We calculate the mean nearest-neighbour distance, minimum direct gap and density of 6 crystals of space group P2/m that contain sulfur with r2SCAN, using the unnamed code, and collect the results in the table below. The mean atomic mass does not come from the calculations. It follows from the formula.

```
crystal	mean nearest-neighbour distance (Å)	minimum direct gap (eV)	mean atomic mass (u)	density (g/cm³)
Bi4S3O3	2.49	0.83	98.01	7.825
Pb2SeS	3.02	0.64	131.36	7.780
ZrHf3S8	2.52	0.85	73.60	5.482
FeRuS4	2.25	1.51	47.53	5.446
Y4S3O3	2.41	1.21	49.98	4.435
Sc4S3O3	2.25	0.48	32.40	3.418
```

Sorting by mean atomic mass, we find that the mean nearest-neighbour distance mostly rises along with it. A comparison of Bi4S3O3 and ZrHf3S8 runs against this tendency. Bi4S3O3 has the higher mean atomic mass of the two (98.01 u against 73.60 u), while its mean nearest-neighbour distance (2.49 Å) is smaller than that of ZrHf3S8 (2.52 Å).